# Calculated lattice parameter a, elastic constant C33, maximum zone-centre phonon frequency without LO shift and elastic constant C12 of crystals of space group P3m1 that contain carbon

A table of 10 crystals of space group P3m1 that contain carbon is given below, with the lattice parameter a, elastic constant C33, maximum zone-centre phonon frequency without LO shift and elastic constant C12 of each. These quantities were computed with PBEsol, and the unnamed code was used for the calculations.

```
crystal    a (Å)  C33 (GPa)  max. phonon at Γ, no LO shift (cm⁻¹)  C12 (GPa)
Nb2W2CN3   2.882     795.57                                 716.6        225
NbWSiC     2.972     455.12                                 644.7        224
Nb2Mo2CN3  2.883     794.50                                 697.5        207
Ta3VCN3    2.908     834.39                                 692.7        206
Ta2VCN2    2.902     836.44                                 692.6        202
HfNbCN     3.103     593.07                                 721.1        172
ZrWC       3.115     423.43                                 630.5        157
Si5PbC6    3.176     476.17                                 932.5        112
HfAl2W3C2  3.053     337.97                                 694.1        100
Ge2Sn3C    4.062     137.27                                 525.2         43
```

In general, the elastic constant C33 tends to be lower where the lattice parameter a is larger. This is a tendency, not a strict rule. The trend does not hold everywhere. Compared with HfAl2W3C2, Si5PbC6 has a larger lattice parameter a (3.176 Å against 3.053 Å), but its elastic constant C33 is higher (476.17 GPa against 337.97 GPa).

Some of the crystals considered here exist only on paper, and calculations of this kind cannot show whether all of them can be made.